**Computed maximum atomic spin moment and gap between filled and empty levels in point defects in crystals that contain oxygen**

The table lists the maximum atomic spin moment and gap between filled and empty levels of 9 point defects in crystals that contain oxygen, calculated with mBEEF in VASP 6.6.1. All structures used here had previously been relaxed with HSE06.

| crystal | crystal structure | defect | max. spin moment of an atom (μB) | gap between filled and empty levels (eV) |
|---|---|---|---|---|
| MgO | rock salt | V-doped, cell of 54 atoms | 2.666 | 2.25 |
| BiFeO3 | R3c | Rh-doped, cell of 40 atoms | 3.980 | 1.53 |
| MgVO3 | Cmcm | S-doped, cell of 40 atoms | 1.163 | 1.25 |
| Al2O3 | R-3c | Ag-doped, cell of 70 atoms | 0.812 | 1.23 |
| GeO2 | P3_121 | Fe-doped, cell of 27 atoms | 3.220 | 1.14 |
| LiNbO3 | R3c | La-doped, cell of 40 atoms | 0.546 | 1.08 |
| Nb2O5 | C2/c | Ge-doped, cell of 28 atoms | 0.715 | 1.00 |
| LuVO4 | I4_1/amd | 12.5% P | 0.357 | 0.82 |
| Ti4Bi2O11 | C2/m | P-doped, cell of 34 atoms | 0.324 | 0.49 |

- As a rule, the crystals with the larger gap between filled and empty levels are also those whose maximum atomic spin moment is larger.
- One counterexample is S-doped MgVO3, whose gap between filled and empty levels of 1.25 eV is larger than that of Fe-doped GeO2 (1.14 eV), although its maximum atomic spin moment, 1.163 μB, is smaller than the 3.220 μB of Fe-doped GeO2.
- Among these crystals, the maximum atomic spin moment is largest for Rh-doped BiFeO3 and smallest for P-doped Ti4Bi2O11, at 3.980 μB and 0.324 μB respectively.